**Computed values of maximum atomic spin moment and density of states near the Fermi level, films with (001) faces**

This table holds the calculated maximum atomic spin moment and density of states near the Fermi level of 10 films with (001) faces. The calculations were done in VASP at the RPBE level. The crystal structures had been relaxed with PBE before these calculations.

```
crystal       crystal structure                     film  max. spin moment of an atom (μB)  DOS within 0.2 eV of the Fermi level (states/eV per atom)
Ni3Pt(001)                 C2/c                    7.3 Å                             0.790                                                       1.70
Fe2Au3(001)                   –  10 Å, Fe at the surface                             3.095                                                       1.12
Ag3Ir2(001)                   –  10 Å, Ir at the surface                             1.205                                                       1.04
CoCu2(001)               I4/mmm                    5.6 Å                             1.689                                                       0.86
Mn3BP2(001)                   –    9 Å, B at the surface                             2.139                                                       0.76
Mn3AsP2(001)                  –   9 Å, As at the surface                             2.566                                                       0.69
Mn3SbP2(001)                  –   9 Å, Sb at the surface                             2.759                                                       0.64
MnP(001)                      –    9 Å, P at the surface                             2.442                                                       0.62
TaVWSi6(001)                  –   13 Å, V at the surface                             0.860                                                       0.56
VO2(001)               P4_2/mnm                    7.1 Å                             1.014                                                       0.44
```

The largest maximum atomic spin moment in the table belongs to Fe2Au3(001), with 3.095 μB, and the smallest to Ni3Pt(001), with 0.790 μB. The density of states near the Fermi level does not follow the maximum atomic spin moment in any clear way in this set. If you take only the 4 crystals that contain phosphorus, the mean maximum atomic spin moment is 2.476 μB, compared with 1.442 μB for the rest.